Listed here are 18 crystals of space group R3 that contain oxygen together with their Debye temperature and birefringence, each obtained from a PBEsol calculation in VASP 6.6.1. These results do not establish that every crystal listed can be made. Some of them are known only from calculations.

| crystal | elastic Debye temperature (K) | birefringence, extraordinary less ordinary index |
|---|---|---|
| In3BiO6 | 360 | -0.0907 |
| ZrTiCd2O6 | 373 | -0.0780 |
| ScAlGa2O6 | 666 | -0.0388 |
| AlIn3O6 | 499 | -0.0561 |
| Sc2AlBiO6 | 524 | -0.0295 |
| MgZnGe2O6 | 593 | -0.0643 |
| Lu2AlGaO6 | 481 | -0.0648 |
| HfZn2GeO6 | 538 | -0.0324 |
| LiTaNbAgO6 | 416 | -0.0442 |
| TiCd2SnO6 | 389 | -0.1391 |
| MgZnSi2O6 | 763 | 0.0000 |
| Al3GaO6 | 867 | -0.0160 |
| Y3GaO6 | 472 | -0.0619 |
| MgZnSn2O6 | 479 | -0.0788 |
| Ca2TiSnO6 | 519 | -0.1876 |
| Li2TaSbO6 | 601 | 0.0509 |
| ScIn3O6 | 462 | -0.0688 |
| CaMgSn2O6 | 502 | -0.1080 |

The birefringence is highest for Li2TaSbO6 and lowest for Ca2TiSnO6, with values of 0.0509 and -0.1876. As a rule, though with some exceptions, the crystals with the higher Debye temperatures also have the higher birefringences. Not every pair follows the pattern. For Ca2TiSnO6 and LiTaNbAgO6, the Debye temperatures are 519 K and 416 K, so Ca2TiSnO6 has the higher Debye temperature, yet the birefringences are -0.1876 and -0.0442, and the birefringence of Ca2TiSnO6 is the lower one. Moving one element down its group gives the series MgZnSi2O6 0.0000, MgZnGe2O6 -0.0643, MgZnSn2O6 -0.0788, and along it the birefringence drops with each step. For the 3 crystals in the table that contain titanium, the mean birefringence comes to -0.1349. The remaining crystals have a mean of -0.0469.